## Computed change in volume per atom and distance to the site's neighbours for lithium-doped crystals

Below, 10 lithium-doped crystals are listed together with their change in volume per atom and distance to the site's neighbours. All values were computed in the unnamed code with PBEsol.

| crystal | crystal structure | defect | change in volume (%) | mean distance to neighbours (Å) |
|---|---|---|---|---|
| SiSn6O8 | F-43m | Li-doped, cell of 30 atoms | −3.8 | 1.872 |
| Zn3N2 | Ia-3 | Li-doped, cell of 40 atoms | −0.8 | 2.128 |
| CuInS2 | I-42d | Li-doped, cell of 32 atoms | 0.7 | 2.377 |
| Mg3Zn3SeS5 | P3m1 | Li-doped, cell of 36 atoms | −0.1 | 2.450 |
| Co | hcp | Li-doped, cell of 36 atoms | 0.0 | 2.464 |
| Cd5HgSe5S | R3 | Li-doped, cell of 24 atoms | −1.9 | 2.506 |
| HfGaNi | P-62m | Li-doped, cell of 27 atoms | 0.0 | 2.567 |
| BaMg2Ge2 | I4/mmm | Li-doped, cell of 25 atoms | −0.8 | 2.756 |
| LuPd3 | Cu3Au type | Li-doped, cell of 32 atoms | −0.1 | 2.832 |
| Pb8Te3Se5 | P2/m | Li-doped, cell of 32 atoms | −2.3 | 2.989 |

The change in volume per atom ranges from −3.8 % for Li-doped SiSn6O8 to 0.7 % for Li-doped CuInS2. No clear relation between change in volume per atom and distance to the site's neighbours is apparent in this table.